Below are 14 films with (110) faces with their electron affinity, ionisation energy, mean nearest-neighbour distance and surface energy. The values come from calculations with PBE, run in the unnamed code.

\begin{tabular}{lrrrrrr}
\hline
crystal & crystal structure & film & electron affinity (eV) & ionisation energy (eV) & mean nearest-neighbour distance (Å) & surface energy (J/m²) \\
\hline
CsAu(110) & CsCl type & 6.2 Å & 2.009 & 3.8 & 3.6460 & 0.12 \\
Sc2AlN3(110) & I4/mmm & 4.4 Å & 2.433 & 3.6 & 2.0532 & 1.04 \\
ZnS(110) & zinc blende & 7.7 Å & 3.680 & 6.1 & 2.2950 & 0.41 \\
Rb2Se(110) & antifluorite & 17.2 Å & 1.832 & 3.4 & 3.4522 & 0.21 \\
Cs2TlMoF6(110) & Fm-3m & 10.1 Å & 2.364 & 3.1 & 2.3196 & 0.21 \\
InCuSe2(110) & I-42d & 4.1 Å & 4.078 & 5.3 & 2.4560 & 0.26 \\
Pb6Te2SeS3(110) & P2/m & 7.6 Å & 4.132 & 4.9 & 2.8030 & 0.27 \\
SnSeS(110) & Imma & 13.5 Å & 5.349 & 5.8 & 2.6073 & 0.24 \\
AlN(110) & zinc blende & 9.3 Å & 3.082 & 5.7 & 1.8557 & 2.22 \\
InAs(110) & zinc blende & 6.6 Å & 4.356 & 4.9 & 2.6681 & 0.48 \\
Sn4PbTe4Se(110) & I4mm & 12.8 Å & 3.695 & 4.2 & 2.9667 & 0.05 \\
Cs2YAgF6(110) & Fm-3m & 10.0 Å & 3.279 & 5.9 & 2.3782 & 0.23 \\
HgSe(110) & zinc blende & 19.9 Å & 5.247 & 5.3 & 2.6677 & 0.14 \\
GaP(110) & zinc blende & 15.6 Å & 4.140 & 5.3 & 2.3677 & 0.75 \\
\hline
\end{tabular}

The mean nearest-neighbour distance and the surface energy tend to move in opposite directions. A larger mean nearest-neighbour distance mostly goes with a lower surface energy. Compare InAs(110) and Cs2TlMoF6(110). InAs(110) has a larger mean nearest-neighbour distance, 2.6681 Å against 2.3196 Å. Yet its surface energy is higher, 0.48 J/m² against 0.21 J/m². The surface energy ranges from 0.05 J/m² for Sn4PbTe4Se(110) to 2.22 J/m² for AlN(110).